For 8 films that contain titanium, the electron affinity, ionisation energy and minimum direct gap given below were computed with VASP at the HSE06 level. The crystal structures were relaxed beforehand with r2SCAN.

| crystal | crystal structure | film | electron affinity (eV) | ionisation energy (eV) | minimum direct gap (eV) |
|---|---|---|---|---|---|
| HfTiS4(010) | Cmmm | 12.6 Å | 6.0 | 6.54 | 0.561 |
| TiSnS4(110) | Imma | 5.0 Å | 4.8 | 6.63 | 1.834 |
| TiO2(010) | Pbcn | 5.6 Å | 4.1 | 8.37 | 4.326 |
| TiGeO4(100) | I-4m2 | 3.7 Å | 4.1 | 9.26 | 5.608 |
| TiRhAs(110) | half-Heusler | 8.2 Å | 3.7 | 4.38 | 0.634 |
| SrCaTi2O6(100) | I-42m | 8.1 Å | 3.2 | 7.12 | 3.913 |
| TiSiC2(11-20) | P3m1 | 9.7 Å | 2.9 | 4.59 | 1.748 |
| Sr2ZrTiO6(100) | I4/m | 11.2 Å | 2.6 | 7.10 | 4.545 |

In general, the ionisation energy is higher where the minimum direct gap is larger, although the relation is not strict. One departure from the trend concerns TiRhAs(110) and HfTiS4(010): the minimum direct gap of TiRhAs(110) is larger (0.634 eV versus 0.561 eV), yet its ionisation energy (4.38 eV) is lower than that of HfTiS4(010) (6.54 eV). The largest minimum direct gap in the table, 5.608 eV, belongs to TiGeO4(100), and the smallest, 0.561 eV, to HfTiS4(010). The mean minimum direct gap is 4.598 eV for the 4 crystals that contain oxygen and 1.194 eV for all others.